### Calculated effective hole mass, minimum direct gap and effective electron mass of crystals that contain nitrogen

Calculations were carried out with VASP 6.6.1 at the mBJ level for 12 crystals that contain nitrogen. The effective hole mass, minimum direct gap and effective electron mass obtained are listed below. The crystal structures had been relaxed beforehand with r2SCAN.

| crystal | structure | hole mass (mₑ) | minimum direct gap (eV) | electron mass (mₑ) |
|---|---|---|---|---|
| AlGaIn3N5 | R3m | 0.464 | 1.224 | 0.162 |
| In3BN4 | Pm | 0.361 | 1.082 | 0.168 |
| In2BN3 | P6_3mc | 0.405 | 1.275 | 0.177 |
| Ga2InN3 | R3 | 0.536 | 1.958 | 0.191 |
| ScGa2In3N6 | C2/m | 0.694 | 2.582 | 0.199 |
| ScIn3N4 | Pm | 0.559 | 1.729 | 0.242 |
| SnH5CI3N2 | Amm2 | 0.142 | 1.180 | 0.254 |
| ScAl3In4N8 | Pm | 0.852 | 1.975 | 0.271 |
| Zn4Si3GeN8 | P-4 | 1.635 | 3.990 | 0.331 |
| Sc3AlGaN5 | I4mm | 0.406 | 1.340 | 0.384 |
| YScGaN3 | P3m1 | 0.821 | 2.625 | 0.462 |
| Al2GaB3N6 | P3m1 | 0.790 | 4.597 | 0.702 |

Among the crystals listed, the minimum direct gap is largest for Al2GaB3N6, at 4.597 eV, and smallest for In3BN4, at 1.082 eV. A tendency is observed for the effective hole mass to be larger where the minimum direct gap is larger. A departure from this tendency is seen for Al2GaB3N6 and ScAl3In4N8. Although the minimum direct gap of Al2GaB3N6 (4.597 eV) is larger than that of ScAl3In4N8 (1.975 eV), its effective hole mass is smaller, at 0.790 mₑ against 0.852 mₑ.